The Fermi velocity and density of states near the Fermi level of crystals that contain iridium

SIESTA was used to compute the Fermi velocity and density of states near the Fermi level of 7 crystals that contain iridium with PBE. The table collects the results. Before these calculations, the structures had been relaxed with PBEsol. The mean atomic mass is bookkeeping. It follows from the formula of each crystal.

```
crystal    structure  mean Fermi velocity (×10⁵ m/s)  mean atomic mass (u)  DOS within 0.2 eV of the Fermi level (states/eV per atom)
Al3Ir          P-6m2                           5.922                    68                                                      0.400
LiTiIr2      Heusler                           5.856                   110                                                      0.535
ZnIrRuSn        P4mm                           5.865                   119                                                      0.363
NbPtIrRu        P4mm                           4.029                   145                                                      0.735
TiTaIr2       P4/mmm                           4.206                   153                                                      0.647
ScIr3     Cu3Au type                           4.086                   155                                                      1.009
VIr3      Cu3Au type                           4.784                   157                                                      0.540
```

As a rule, the density of states near the Fermi level goes down as the Fermi velocity goes up. It is a tendency, not a law. Al3Ir and ZnIrRuSn go against the trend. The Fermi velocity is 5.922 ×10⁵ m/s for Al3Ir and 5.865 ×10⁵ m/s for ZnIrRuSn. But the density of states near the Fermi level is 0.400 states/eV per atom for Al3Ir and 0.363 states/eV per atom for ZnIrRuSn, so it is higher for Al3Ir.